The table below lists the formation energy, volume per atom and net spin moment per atom of 9 crystals that contain tungsten, calculated with PBE in VASP 6.6.1. Unlike the other columns, the mean atomic mass is derived from the formula alone and not from the calculations.

| crystal | mean atomic mass (u) | formation energy (eV/atom) | volume per atom (Å³) | net moment per atom (μB) |
|---|---|---|---|---|
| MnWB8 (P2/m) | 33 | -0.181 | 8.02 | 0.065 |
| Fe6W7B8 (P2/m) | 81 | -0.323 | 10.29 | 0.000 |
| Mn3W3C (Fd-3m) | 104 | -0.071 | 12.27 | 0.168 |
| Mn3W2Si (P6_3/mmc) | 93 | -0.229 | 12.72 | 0.696 |
| Mn2W4B (Fd-3m) | 122 | -0.013 | 13.47 | 0.391 |
| MnW (R-3m) | 119 | 0.359 | 14.22 | 0.767 |
| Ta2CoW (Heusler) | 151 | -0.074 | 15.90 | 0.263 |
| Hf9Cr3WP (P6_3/mmc) | 141 | -0.220 | 18.88 | 0.000 |
| VWSb2 (P-3m1) | 120 | 0.333 | 21.37 | 0.220 |

Among the entries, VWSb2 has the largest volume per atom, at 21.37 Å³, and MnWB8 has the smallest volume per atom, at 8.02 Å³. As a rule, though not without exceptions, a higher mean atomic mass is accompanied by a larger volume per atom. Against this tendency, Ta2CoW has a higher mean atomic mass than VWSb2 (151 u and 120 u) but a smaller volume per atom (15.90 Å³ and 21.37 Å³). A similar mean atomic mass does not imply a similar volume per atom. For Mn2W4B and VWSb2, the mean atomic mass is 122 u and 120 u, respectively, while the volume per atom is 13.47 Å³ and 21.37 Å³. For the rest of the table the mean volume per atom is 15.89 Å³, whereas for the 3 crystals that contain boron it is 10.59 Å³.